### Calculated mean nearest-neighbour distance and density of states near the Fermi level for films that contain zirconium

For 14 films that contain zirconium, the mean nearest-neighbour distance and density of states near the Fermi level were calculated with PBE, using VASP, and the results are collected in the following table.

| crystal | crystal structure | film | mean nearest-neighbour distance (Å) | DOS within 0.2 eV of the Fermi level (states/eV per atom) |
|---|---|---|---|---|
| Zr2TiN3(10-10) | P-3m1 | 11.0 Å | 2.12 | 0.388 |
| ZrHfCN(110) | P4/mmm | 6.9 Å | 2.25 | 0.279 |
| Zr2HfN3(001) | I4/mmm | 20.6 Å | 2.25 | 0.345 |
| ZrCoP2(100) | P4/nmm | 7.2 Å | 2.38 | 0.746 |
| ZrNiP2(100) | P4/nmm | 7.2 Å | 2.39 | 0.670 |
| ZrHfNiP(010) | P2_1/m | 7.2 Å | 2.45 | 0.850 |
| ZrTiCoSi2(100) | I-4m2 | 5.7 Å | 2.46 | 0.846 |
| ZrTiSi2Ge2(100) | C2 | 4.4 Å | 2.51 | 0.572 |
| ZrTa2Si6(001) | C222 | 13.4 Å | 2.60 | 0.431 |
| Zr2AlSi(010) | – | 8 Å, Al at the surface | 2.62 | 0.838 |
| ZrTiCu2(001) | – | 12 Å, Zr at the surface | 2.63 | 0.734 |
| ZrNbZn2(010) | Amm2 | 7.9 Å | 2.64 | 1.171 |
| SrZrGaSb(010) | Amm2 | 6.3 Å | 2.81 | 1.183 |
| Zr2Ag(001) | I4/mmm | 6.1 Å | 2.98 | 1.934 |

As the mean nearest-neighbour distance increases, the density of states near the Fermi level mostly increases too. Not every pair follows this pattern. For ZrTa2Si6(001) the mean nearest-neighbour distance is 2.60 Å and for ZrCoP2(100) it is 2.38 Å, so ZrTa2Si6(001) has the larger mean nearest-neighbour distance, yet the density of states near the Fermi level of ZrTa2Si6(001), 0.431 states/eV per atom, is lower than the 0.746 states/eV per atom of ZrCoP2(100). For the 3 crystals that contain nitrogen, the density of states near the Fermi level averages 0.337 states/eV per atom, against 0.907 states/eV per atom for the other crystals.